# Results for films that contain nitrogen: density of states near the Fermi level and work function

Calculated density of states near the Fermi level and work function for 15 films that contain nitrogen are given in the table. The calculations used r2SCAN as implemented in VASP. These values refer to structures relaxed beforehand with PBEsol.

```
crystal          crystal structure    film  DOS within 0.2 eV of the Fermi level (states/eV per atom)  work function (eV)
AlB2PN2(100)                  Imm2   4.0 Å                                                       0.21               4.642
Zr5CN4(100)                   C2/m  14.0 Å                                                       0.29               3.722
TiAlN2(11-20)                 P3m1   9.5 Å                                                       0.30               3.053
ZrTi2CN2(11-20)               P3m1   4.6 Å                                                       0.32               3.334
TaWN2(100)                  Pmn2_1   7.6 Å                                                       0.37               3.683
Ti4VCN4(001)                  Immm  14.9 Å                                                       0.38               3.222
TiNbCN(110)                 P4/mmm   4.3 Å                                                       0.40               2.946
ZrTiN2(010)                   Pmmn   8.8 Å                                                       0.40               2.250
ZrNbCN(110)                 P4/mmm   4.5 Å                                                       0.42               2.670
Ti3CN2(001)                   Immm   9.0 Å                                                       0.46               2.905
Nb2CN(001)                    Pmmn   6.3 Å                                                       0.47               3.242
Ta2NbN3(010)                  Amm2   8.8 Å                                                       0.48               4.431
TaNb2CN2(010)                 Imm2   6.6 Å                                                       0.54               3.079
Nb3VN4(11-20)                P-6m2   4.4 Å                                                       0.66               3.992
TiMoN(110)                  I4_1md   4.4 Å                                                       0.94               3.603
```

AlB2PN2(100) shows the lowest density of states near the Fermi level (0.21 states/eV per atom), and TiMoN(110) the highest (0.94 states/eV per atom). I see no clear relation between the density of states near the Fermi level and the work function in this table.